Calculated lattice parameter b and lattice parameter c for crystals of space group Pbcn that contain oxygen

We used VASP with SCAN to calculate the lattice parameter b and lattice parameter c of 6 crystals of space group Pbcn that contain oxygen, and the table summarizes what came out.

| crystal | b (Å) | c (Å) |
|---|---|---|
| Sc2O3 | 5.339 | 5.48 |
| SnO2 | 5.746 | 5.25 |
| In2O3 | 5.508 | 5.61 |
| TiO2 | 5.504 | 4.89 |
| HfO2 | 5.696 | 5.17 |
| ZrO2 | 5.688 | 5.22 |

SnO2 stands out with the largest lattice parameter b, 5.746 Å, whereas the smallest value, 5.339 Å, is found for Sc2O3. We see no clear connection between the lattice parameter b and the lattice parameter c among these crystals. Each step down the group increases the lattice parameter b, as the series TiO2 5.504 Å, ZrO2 5.688 Å, HfO2 5.696 Å shows.